# Point defects in crystals that contain silicon: outward shift of the neighbours, defect formation energy and maximum shift of a host atom

So far, 17 point defects in crystals that contain silicon have been calculated with SevenNet-0+D3(BJ) in SevenNet, and their outward shift of the neighbours, defect formation energy and maximum shift of a host atom are listed in the table.

```
crystal	crystal structure	defect	mean outward shift of neighbours (Å)	defect formation energy (eV)	max. shift of a host atom (Å)
SiP2	Pbam	Si vacancy (site 2 of 2), cell of 47 atoms	-0.6	0.896	2.1
Lu2Si2O7	P4_12_12	Si vacancy, cell of 43 atoms	-0.4	12.176	1.7
SiGe	Cm	Ge vacancy (site 3 of 4), −2% biaxial strain in the (11-20) plane, cell of 31 atoms	-0.3	1.056	0.4
Si3SnO8	C2	Si vacancy (site 1 of 2), cell of 23 atoms	-0.3	15.589	0.5
SiGe3N4O2	P1	O vacancy (next to 2 Ge), cell of 29 atoms	-0.3	3.808	0.3
HfSi2SnO8	I-4m2	O vacancy (2-fold site), cell of 35 atoms	-0.2	6.025	0.3
Si2GeSnO8	Cmmm	O vacancy (next to 1 O, 2 Si and 1 Sn), cell of 23 atoms	-0.2	3.867	0.9
MgSiO3	C2/m	Mg vacancy, cell of 29 atoms	0.0	7.796	0.2
Si7Ge8Sn	F-43m	Ge-on-Si antisite (site 1 of 2), cell of 32 atoms	0.0	-0.018	0.0
Si5GeN8	I-4	Ge-on-Si antisite (site 1 of 2), cell of 28 atoms	0.1	2.435	0.1
SiC	P6_3mc	Si vacancy (site 3 of 3), cell of 47 atoms	0.1	8.422	0.1
Si3GeO8	Cmmm	Si vacancy (site 1 of 2), cell of 23 atoms	0.1	15.324	0.2
SiO2	P4_2/mnm	Si vacancy, +1.2% biaxial strain in the (001) plane, cell of 23 atoms	0.1	15.210	0.2
Si2PbC3	P6_3mc	C vacancy (next to 4 Si), cell of 35 atoms	0.1	2.083	0.2
ZrSiC2	P3m1	C vacancy (site 3 of 6), cell of 35 atoms	0.2	0.914	0.3
SiSn7	P-43m	Sn-on-Si antisite, cell of 32 atoms	0.2	0.044	0.2
Si2GeSn3N8	Imm2	Si vacancy, cell of 27 atoms	0.5	7.454	0.9
```

Among these crystals, the Si vacancy in Si3SnO8 has the highest defect formation energy (15.589 eV) and the Ge-on-Si antisite in Si7Ge8Sn the lowest (-0.018 eV). No clear connection between maximum shift of a host atom and defect formation energy appears in these results. Averaged over the 8 crystals that contain oxygen, the defect formation energy is 9.974 eV, compared with 2.587 eV for all others. Defect energies are given for neutral defects, with atoms exchanged with the pure elements.